### The formation energy and net spin moment per atom of crystals that contain magnesium

Below are 9 crystals that contain magnesium with their formation energy and net spin moment per atom, each calculated with PBE using VASP 6.6.1.

```
crystal               formation energy (eV/atom)  net moment per atom (μB)
MgCoF4 (Cmmm)                              -2.63                      0.50
MgV2O4 (Cmcm)                              -2.34                      0.47
MgCo7O8 (P3m1)                             -0.91                      1.30
MgNi6Si6 (P6/mmm)                          -0.42                      0.00
Mg3Ga7Co2 (C2/c)                           -0.24                      0.00
Mg3Al7Co3 (P6_3/mmc)                       -0.23                      0.00
MgGa4Co (I4/mcm)                           -0.14                      0.00
Mg4Cr2Ag3 (C2/m)                            0.23                      0.00
MgCoC (P6_222)                              0.28                      0.00
```

Of all the crystals listed, MgCoC has the highest formation energy (0.28 eV/atom) and MgCoF4 the lowest (-2.63 eV/atom). On the whole, a larger net spin moment per atom goes with a lower formation energy, but not in every case. The trend does not hold for MgCo7O8 and MgCoF4. With 1.30 μB against 0.50 μB, MgCo7O8 has the larger net spin moment per atom, and still its formation energy, at -0.91 eV/atom, is higher than that of MgCoF4, at -2.63 eV/atom.